## Calculated values of defect formation energy, maximum shift of a host atom and outward shift of the neighbours for point defects in crystals that contain titanium

The table lists the defect formation energy, maximum shift of a host atom and outward shift of the neighbours of 12 point defects in crystals that contain titanium, calculated with PET-OMat-S in UPET 0.3.1.

| crystal | crystal structure | defect | defect formation energy (eV) | max. shift of a host atom (Å) | mean outward shift of neighbours (Å) |
|---|---|---|---|---|---|
| SrTiO3 | I4/mcm | Ti vacancy, cell of 39 atoms | 14.392 | 0.2 | 0.102 |
| TiTaC2 | R-3m | Ti vacancy, cell of 27 atoms | 5.833 | 0.1 | 0.055 |
| HfTiN2 | P4/mmm | N vacancy (next to 2 Hf and 4 Ti), cell of 31 atoms | 2.938 | 0.1 | 0.097 |
| Ti2SiGe | P2/m | Ge-on-Ti antisite, +1.5% biaxial strain in the (001) plane, cell of 24 atoms | 1.790 | 0.2 | 0.035 |
| TiC | P6_3/mmc | C vacancy, cell of 31 atoms | 1.604 | 0.1 | 0.052 |
| Ti2AlC | P6_3/mmc | Ti-on-Al antisite, cell of 32 atoms | 1.143 | 0.1 | 0.006 |
| Ti5Sn3 | P6_3/mcm | Ti vacancy (15-fold site), cell of 31 atoms | 1.124 | 0.3 | 0.008 |
| Ti2Ta2NbVC6 | Amm2 | C vacancy (site 2 of 6), cell of 23 atoms | 0.014 | 0.1 | 0.093 |
| TiW2CN2 | P-6m2 | N-on-C antisite, cell of 24 atoms | −0.070 | 0.0 | 0.007 |
| ZrTiSiGe | Pm | Si-on-Ge antisite (next to 2 Si, 5 Ti and 2 Zr), cell of 32 atoms | −0.348 | 0.1 | −0.033 |
| SrMg4Ti | P-6m2 | Mg-on-Ti antisite, cell of 36 atoms | −0.909 | 0.1 | −0.060 |
| TiIrO4 | I-4m2 | Ti-on-Ir antisite, cell of 30 atoms | −7.712 | 0.1 | −0.031 |

Of all entries, the Ti vacancy in SrTiO3 gave the largest outward shift of the neighbours (0.102 Å) and the Mg-on-Ti antisite in SrMg4Ti the smallest (−0.060 Å). A higher defect formation energy tended to go with a larger outward shift of the neighbours. The Ge-on-Ti antisite in Ti2SiGe and the C vacancy in Ti2Ta2NbVC6 went against this tendency. The Ge-on-Ti antisite in Ti2SiGe had the higher defect formation energy (1.790 eV against 0.014 eV), yet its outward shift of the neighbours (0.035 Å) was smaller than that of the C vacancy in Ti2Ta2NbVC6 (0.093 Å).

The defect energies assumed neutral defects and exchange of atoms with the pure elements.